### Table of band gaps for crystals that contain caesium

This table gives the band gaps of 7 crystals that contain caesium. The values come from PBE+D3 calculations run in PySCF. These calculations start from structures relaxed with PBE. No calculation was needed for the mean atomic mass. The formula determines it.

<table>
<tr><th>crystal</th><th>structure</th><th>band gap (eV)</th><th>mean atomic mass (u)</th></tr>
<tr><td>Cs2InAuI6</td><td>Pmn2_1</td><td>0.337</td><td>133.90</td></tr>
<tr><td>Cs2SnI6</td><td>Fm-3m</td><td>0.159</td><td>127.33</td></tr>
<tr><td>Cs3KAg2Sb2</td><td>Pm</td><td>1.100</td><td>112.14</td></tr>
<tr><td>Cs2SnPbBr6</td><td>P4/mmm</td><td>1.190</td><td>107.12</td></tr>
<tr><td>Cs2InAuBr6</td><td>Pmn2_1</td><td>0.608</td><td>105.70</td></tr>
<tr><td>Cs2InAuCl6</td><td>Pmn2_1</td><td>0.928</td><td>79.03</td></tr>
<tr><td>CsBiF6</td><td>R-3</td><td>2.745</td><td>56.98</td></tr>
</table>

As a rule, a larger band gap comes with a lower mean atomic mass. The trend is clear but not strict. Cs3KAg2Sb2 and Cs2InAuBr6 go against this tendency. Cs3KAg2Sb2 has the larger band gap of the two (1.100 eV against 0.608 eV). Yet its mean atomic mass is higher (112.14 u against 105.70 u).